Calculated volume per atom, density and formation energy of crystals of space group P-4m2

Listed here are 8 crystals of space group P-4m2 together with their volume per atom, density and formation energy, as calculated in VASP at the optPBE-vdW level. The mean atomic mass given for each crystal follows from its formula alone.

\begin{tabular}{lrrrr}
\hline
crystal & volume per atom (Å³) & density (g/cm³) & formation energy (eV/atom) & mean atomic mass (u) \\
\hline
AgBi3As2Te2 & 38.05 & 6.218 & 0.10 & 142.5 \\
In3AgAs2Te2 & 32.70 & 5.443 & -0.23 & 107.2 \\
Y3AgAs2Te2 & 32.23 & 5.022 & -0.94 & 97.5 \\
Sc3AgAs2Te2 & 29.28 & 4.592 & -0.80 & 81.0 \\
Ga3AgAs2Te2 & 27.95 & 5.363 & -0.27 & 90.3 \\
Ge3Sn & 27.20 & 5.137 & 0.04 & 84.1 \\
SiGe3 & 23.05 & 4.430 & 0.02 & 61.5 \\
Ge3C & 17.73 & 5.382 & 0.52 & 57.5 \\
\hline
\end{tabular}

There is a broad tendency for the mean atomic mass and the volume per atom to rise together, with some exceptions. Ga3AgAs2Te2 does not follow this pattern: its mean atomic mass is higher than that of Sc3AgAs2Te2 (90.3 u against 81.0 u), yet its volume per atom is smaller (27.95 Å³ against 29.28 Å³). Among the 5 crystals that contain tellurium, the volume per atom averages 32.04 Å³. Among the remaining crystals it averages 22.66 Å³.